The table lists the volume per atom and net spin moment per atom of 13 crystals that contain palladium, calculated with PBE in VASP.

| crystal | volume per atom (Å³) | net moment per atom (μB) |
|---|---|---|
| Fe2NiPdB2 (Fmm2) | 9.8 | 0.7 |
| MnFe4Ni3Pd2 (P4mm) | 12.6 | 1.7 |
| Mn2Ni3Pd3N2 (P4mm) | 12.7 | 1.0 |
| Cr4Pd2B (Fd-3m) | 12.7 | 0.3 |
| Fe2Ni2PdIr3 (Pmm2) | 13.2 | 0.9 |
| MnFeCo3Pd3 (P4mm) | 13.2 | 1.6 |
| CoPdGe (P-62m) | 13.8 | 0.3 |
| Ta2Fe3Pd (P6_3/mmc) | 13.9 | 0.0 |
| Mn9Pd2Pb (Imm2) | 14.3 | 0.0 |
| Cr3PdSi6 (C2/m) | 14.5 | 0.0 |
| Cr3Pd5Pb2 (R-3m) | 17.1 | 0.0 |
| NiPd2Sn2 (I4_1/amd) | 17.9 | 0.0 |
| FePdSb6 (C2/m) | 25.2 | 0.0 |

The net spin moment per atom and the volume per atom tend to move in opposite directions: a larger net spin moment per atom usually comes with a smaller volume per atom. The tendency does not hold for MnFeCo3Pd3 and Fe2NiPdB2. Although MnFeCo3Pd3 has a larger net spin moment per atom (1.6 μB against 0.7 μB), its volume per atom of 13.2 Å³ is larger than the 9.8 Å³ of Fe2NiPdB2. The volume per atom is largest for FePdSb6, at 25.2 Å³, and smallest for Fe2NiPdB2, at 9.8 Å³. The calculated densities are probably slightly too low, because PBE usually gives slightly larger volumes than measured.